Crystals that contain nitrogen: band gap and effective electron mass

Listed here are 9 crystals that contain nitrogen with their band gap and effective electron mass. The values come from calculations with PBE, run in VASP 6.6.1. Being fixed by the formula, the mean atomic mass is listed for reference and was not calculated.

| crystal | structure | band gap (eV) | mean atomic mass (u) | electron mass (mₑ) |
|---|---|---|---|---|
| Al7GaN8 | P3m1 | 3.36 | 23.17 | 0.309 |
| YScGa4N6 | Cm | 2.54 | 41.40 | 0.413 |
| KSbN2O8 | R-3 | 2.18 | 26.41 | 0.839 |
| GaInB2N4 | P-42m | 1.76 | 32.77 | 0.262 |
| Sc2AlGaN4 | Pmm2 | 1.38 | 30.33 | 0.816 |
| YScInN3 | Imm2 | 1.19 | 48.45 | 0.402 |
| Li7Ag2N3 | R-3m | 0.58 | 25.53 | 0.236 |
| Ca6SbAsN2 | Fm-3m | 0.56 | 46.52 | 0.214 |
| Sc2AlGa3N6 | P2/m | 0.43 | 34.18 | 0.235 |

- A larger effective electron mass goes, on the whole, with a larger band gap.
- Compared with Al7GaN8, Sc2AlGaN4 has a larger effective electron mass, 0.816 mₑ against 0.309 mₑ. Even so, its band gap of 1.38 eV is smaller than that of Al7GaN8, 3.36 eV.
- Of the crystals listed, Al7GaN8 has the largest band gap, 3.36 eV, and Sc2AlGa3N6 the smallest, 0.43 eV.

With PBE, calculated band gaps usually come out smaller than measured values.